**Data on films with (010) faces: ionisation energy, electron affinity and minimum direct gap**

This table gives ionisation energy, electron affinity and minimum direct gap for 8 films with (010) faces. They were computed in VASP 6.6.1 at the LAK level. Geometries were taken from a prior relaxation with PBEsol.

| crystal | crystal structure | film | ionisation energy (eV) | electron affinity (eV) | minimum direct gap (eV) |
|---|---|---|---|---|---|
| SnSiO4(010) | Pc | 16.0 Å | 8.7 | 5.4 | 3.502 |
| ZrTiO4(010) | P2/c | 15.4 Å | 8.4 | 4.7 | 3.865 |
| BiSbTe2Se(010) | Cm | 6.4 Å | 4.6 | 4.3 | 0.311 |
| Ta2O5(010) | Pmmn | 19.5 Å | 5.9 | 4.4 | 2.464 |
| CsHClF(010) | Ima2 | 10.3 Å | 7.1 | 1.5 | 5.555 |
| YScIn2N4(010) | – | 9 Å, Y at the surface | 3.6 | 1.9 | 2.193 |
| ZnGeN2(010) | Pna2_1 | 16.0 Å | 6.2 | 4.0 | 2.229 |
| AgPS3(010) | C2/m | 10.1 Å | 5.6 | 3.7 | 2.057 |

- The minimum direct gap is largest for CsHClF(010) (5.555 eV) and smallest for BiSbTe2Se(010) (0.311 eV).
- Across the table, the ionisation energy tends to be higher in crystals whose minimum direct gap is larger.
- The tendency does not hold for CsHClF(010) and SnSiO4(010). Although the minimum direct gap of CsHClF(010), 5.555 eV, is larger than that of SnSiO4(010), 3.502 eV, its ionisation energy of 7.1 eV is lower than the 8.7 eV of SnSiO4(010).